Mean nearest-neighbour distance and elastic constant C12, crystals of space group Pm-3m

The mean nearest-neighbour distance and elastic constant C12 of 8 crystals of space group Pm-3m were calculated with vdW-DF-cx, using SIESTA 5.4.2, and are given in the table. Mean atomic mass is not a calculated result. It follows from the formula.

| crystal | mean nearest-neighbour distance (Å) | C12 (GPa) | mean atomic mass (u) |
|---|---|---|---|
| Sn | 3.07 | 18.5 | 119 |
| Ba3PbO | 2.95 | 23.4 | 127 |
| Sr3PbO | 2.78 | 23.1 | 97 |
| Ca3PbO | 2.61 | 28.9 | 69 |
| S | 2.57 | 67.1 | 32 |
| Si | 2.54 | 40.2 | 28 |
| MgSc3C | 2.48 | 64.6 | 34 |
| Sc3CdC | 2.45 | 76.9 | 52 |

A larger mean nearest-neighbour distance generally goes with a lower elastic constant C12 here, though not in every case. One exception: the mean nearest-neighbour distance of Ba3PbO is larger than that of Sr3PbO, 2.95 Å against 2.78 Å, yet its elastic constant C12, 23.4 GPa, is higher than 23.1 GPa. Elastic constant C12 is highest for Sc3CdC (76.9 GPa) and lowest for Sn (18.5 GPa).